Calculated density and volume per atom of crystals of two elements

Calculated density and volume per atom are tabulated for 10 crystals of two elements. Calculations were done with PBEsol+D3(BJ) in Quantum ESPRESSO 7.5. The mean atomic mass is given by the chemical formula alone and was not calculated.

```
crystal  structure  density (g/cm³)  mean atomic mass (u)  volume per atom (Å³)
LiF      rock salt              2.8                 12.97                  7.76
NiPt        P4/mmm             16.7                126.89                 12.58
CuPd          R-3m             11.0                 84.98                 12.83
PdPt          R-3m             17.4                150.75                 14.41
SnO         P4/nmm              6.9                 67.35                 16.30
MoS2           R3m              5.4                 53.36                 16.34
MgS      rock salt              2.8                 28.18                 16.80
PbO         P4/nmm             10.0                111.60                 18.60
TlBr     CsCl type              8.3                142.14                 28.45
SnTe     rock salt              6.9                123.16                 29.69
```

A higher density mostly goes with a higher mean atomic mass here. The trend is not followed by CuPd and TlBr. The density of CuPd is higher (11.0 g/cm³, against 8.3 g/cm³ for TlBr), while the mean atomic mass of CuPd, at 84.98 u, is lower than the 142.14 u of TlBr. Volume per atom: 28.45 Å³ for TlBr, 12.83 Å³ for CuPd. This accounts for the lower density of TlBr, even though its atoms are heavier, because density is mean atomic mass divided by volume per atom.